The 14 crystals of space group P-62m that contain nitrogen in the table are listed with their formation energy and lattice parameter a. These were obtained from calculations with PBEsol in the unnamed plane-wave code. Mean atomic masses are obtained from the formulas, independently of any calculation.

| crystal | formation energy (eV/atom) | a (Å) | mean atomic mass (u) |
|---|---|---|---|
| TaMo2N3 | -0.780 | 4.9815 | 69 |
| Ta2RuN3 | -0.863 | 5.1188 | 84 |
| TaW2N3 | -0.634 | 4.9775 | 98 |
| Ca2H3NO6 | -1.659 | 6.3029 | 16 |
| Ta2WN3 | -1.016 | 5.1527 | 98 |
| Sc5GaN6 | -1.635 | 6.3042 | 32 |
| Hf2NbMo3N6 | -1.023 | 5.0578 | 68 |
| Ta2MoN3 | -1.060 | 5.1462 | 83 |
| TaN | -1.342 | 5.1785 | 97 |
| Ta2NbN3 | -1.343 | 5.1842 | 83 |
| NbVN2 | -1.298 | 4.9175 | 43 |
| HfNb2Mo3N6 | -0.959 | 5.0367 | 61 |
| Ta2VN3 | -1.297 | 5.0814 | 76 |
| TaNb2N3 | -1.336 | 5.0781 | 68 |

- A larger lattice parameter a generally goes with a lower formation energy.
- Compare Ta2RuN3 with NbVN2: the lattice parameter a is 5.1188 Å and 4.9175 Å, so Ta2RuN3 has the larger lattice parameter a. The formation energy of Ta2RuN3 (-0.863 eV/atom) is nevertheless higher than that of NbVN2 (-1.298 eV/atom).
- Another counterexample: the lattice parameter a is larger for Ta2WN3 (5.1527 Å) than for TaNb2N3 (5.0781 Å), whereas the formation energy is higher for Ta2WN3 (-1.016 eV/atom) than for TaNb2N3 (-1.336 eV/atom).
- Ta2RuN3 and TaNb2N3 have nearly the same lattice parameter a (5.1188 Å and 5.0781 Å) but clearly different values of formation energy (-0.863 eV/atom and -1.336 eV/atom).